Minimum direct gap, density and volume per atom of crystals of three elements

We calculated the minimum direct gap, density and volume per atom of 9 crystals of three elements with LDA in the unnamed code. The results are collected in the table below. The mean atomic mass in the table is not a result of the calculations. It follows directly from the chemical formula.

```
crystal   structure  mean atomic mass (u)  minimum direct gap (eV)  density (g/cm³)  volume per atom (Å³)
Sc3AlN4       Pm-3m                    27                      0.2             4.39                  10.3
Zr3SiO8      P4/mmm                    36                      0.8             5.97                  10.0
Ga5As3P2        R3m                    64                      0.9             5.02                  21.0
GaInN2        P-3m1                    53                      0.9             6.96                  12.7
Zn5CdTe6       P3m1                   100                      1.0             5.98                  27.9
BaTiO3         P4mm                    47                      2.1             6.32                  12.3
ScTaO4         Cmmm                    48                      2.6             6.99                  11.5
LiTaO3         Amm2                    47                      3.5             6.57                  11.9
LaYO3          C2/m                    55                      3.9             6.49                  14.1
```

Among these crystals, the density ranges from 4.39 g/cm³ for Sc3AlN4 to 6.99 g/cm³ for ScTaO4. The density and the minimum direct gap tend to rise together: a higher density usually goes with a larger minimum direct gap. GaInN2 and BaTiO3 do not follow this tendency. GaInN2 has the higher density (6.96 g/cm³ against 6.32 g/cm³), but its minimum direct gap is smaller (0.9 eV against 2.1 eV). The 5 crystals that contain oxygen have a mean density of 6.47 g/cm³. The mean for the other crystals is 5.59 g/cm³. Compare GaInN2 and ScTaO4. Their densities are close, 6.96 g/cm³ against 6.99 g/cm³. Their minimum direct gaps are not: 0.9 eV against 2.6 eV.